Mean nearest-neighbour distance and minimum direct gap for a set of crystals of three elements

The table below lists the mean nearest-neighbour distance and minimum direct gap of 14 crystals of three elements, as calculated with r2SCAN in VASP.

```json
[
  {"crystal": "SnPb3Te4", "structure": "C2/m", "mean nearest-neighbour distance (Å)": 3.223, "minimum direct gap (eV)": 0.784},
  {"crystal": "HgPb3Te4", "structure": "R3m", "mean nearest-neighbour distance (Å)": 2.993, "minimum direct gap (eV)": 0.849},
  {"crystal": "Y3Au3Sb4", "structure": "I-43d", "mean nearest-neighbour distance (Å)": 2.858, "minimum direct gap (eV)": 0.889},
  {"crystal": "In2TeS", "structure": "Fmmm", "mean nearest-neighbour distance (Å)": 2.829, "minimum direct gap (eV)": 0.201},
  {"crystal": "Cd2HgSe3", "structure": "I-4m2", "mean nearest-neighbour distance (Å)": 2.662, "minimum direct gap (eV)": 0.408},
  {"crystal": "BaTeS2", "structure": "P-42_1m", "mean nearest-neighbour distance (Å)": 2.659, "minimum direct gap (eV)": 1.495},
  {"crystal": "Lu2CdS4", "structure": "spinel", "mean nearest-neighbour distance (Å)": 2.591, "minimum direct gap (eV)": 1.568},
  {"crystal": "ZrTiSe4", "structure": "Pmmn", "mean nearest-neighbour distance (Å)": 2.549, "minimum direct gap (eV)": 0.521},
  {"crystal": "CsAu3O2", "structure": "P-3m1", "mean nearest-neighbour distance (Å)": 2.324, "minimum direct gap (eV)": 2.320},
  {"crystal": "PtSi3P2", "structure": "P1", "mean nearest-neighbour distance (Å)": 2.286, "minimum direct gap (eV)": 1.395},
  {"crystal": "Ga3P2N", "structure": "Cc", "mean nearest-neighbour distance (Å)": 2.103, "minimum direct gap (eV)": 1.473},
  {"crystal": "InAg7O4", "structure": "R-3m", "mean nearest-neighbour distance (Å)": 2.100, "minimum direct gap (eV)": 0.896},
  {"crystal": "PbSb2O6", "structure": "R-3m", "mean nearest-neighbour distance (Å)": 2.036, "minimum direct gap (eV)": 2.963},
  {"crystal": "InAlN2", "structure": "Pca2_1", "mean nearest-neighbour distance (Å)": 1.953, "minimum direct gap (eV)": 2.006}
]
```

The largest mean nearest-neighbour distance in the table is found for SnPb3Te4 (3.223 Å), the smallest for InAlN2 (1.953 Å). As a rule, the crystals with the larger mean nearest-neighbour distance are those with the smaller minimum direct gap.

Lu2CdS4 and InAg7O4 run against this tendency. Although Lu2CdS4 has the larger mean nearest-neighbour distance (2.591 Å, compared with 2.100 Å for InAg7O4), its minimum direct gap of 1.568 eV is larger than the 0.896 eV of InAg7O4. The tendency is also not followed by SnPb3Te4 and In2TeS. For SnPb3Te4, the mean nearest-neighbour distance (3.223 Å) is larger than for In2TeS (2.829 Å), but the minimum direct gap (0.784 eV) is larger than for In2TeS (0.201 eV).